**Films with (001) faces: calculated maximum atomic spin moment, density of states near the Fermi level and surface energy**

For 11 films with (001) faces, the maximum atomic spin moment, density of states near the Fermi level and surface energy were calculated with PBEsol. The program used was VASP 6.6.1. The table below shows the results.

| crystal | crystal structure | film | max. spin moment of an atom (μB) | DOS within 0.2 eV of the Fermi level (states/eV per atom) | surface energy (J/m²) |
|---|---|---|---|---|---|
| Sr2VO4(001) | I4/mmm | 18.9 Å | 0.7 | 0.356 | 0.7 |
| GdN(001) | rock salt | 9.8 Å | 6.8 | 0.023 | 1.0 |
| Al3Fe2(001) | I4/mmm | 21.4 Å | 0.1 | 0.859 | 1.3 |
| CrAl2FeGe2(001) | P-4m2 | 17.2 Å | 1.9 | 0.564 | 1.5 |
| Cr3S4(001) | C2/m | 15.5 Å | 3.0 | 0.536 | 1.5 |
| CoCu(001) | P2/m | 22.3 Å | 1.7 | 0.965 | 2.0 |
| FeCo2(001) | Cmcm | 4.1 Å | 2.7 | 1.161 | 2.4 |
| CoRh(001) | C2/m | 7.9 Å | 1.9 | 1.473 | 2.6 |
| Ti2CrN3(001) | Immm | 17.5 Å | 2.1 | 0.377 | 2.8 |
| Co(001) | fcc | 13.9 Å | 1.8 | 1.163 | 2.9 |
| Fe2Si(001) | I4/mmm | 8.8 Å | 2.2 | 1.017 | 3.2 |

Among these crystals, the density of states near the Fermi level ranges from 0.023 states/eV per atom for GdN(001) to 1.473 states/eV per atom for CoRh(001). When the crystals are compared by density of states near the Fermi level, those with a higher density of states near the Fermi level mostly also have a higher surface energy.

The tendency does not hold for Al3Fe2(001) and Ti2CrN3(001). For Al3Fe2(001), the density of states near the Fermi level is 0.859 states/eV per atom and the surface energy is 1.3 J/m². For Ti2CrN3(001), they are 0.377 states/eV per atom and 2.8 J/m². So Al3Fe2(001) has the higher density of states near the Fermi level but the lower surface energy. The tendency also fails for CoRh(001) and Fe2Si(001). CoRh(001) has the higher density of states near the Fermi level of the two (1.473 states/eV per atom and 1.017 states/eV per atom), yet the surface energy of CoRh(001), 2.6 J/m², is lower than the 3.2 J/m² of Fe2Si(001). If we take the 4 crystals that contain cobalt, their average density of states near the Fermi level is 1.191 states/eV per atom. The remaining crystals average 0.533 states/eV per atom.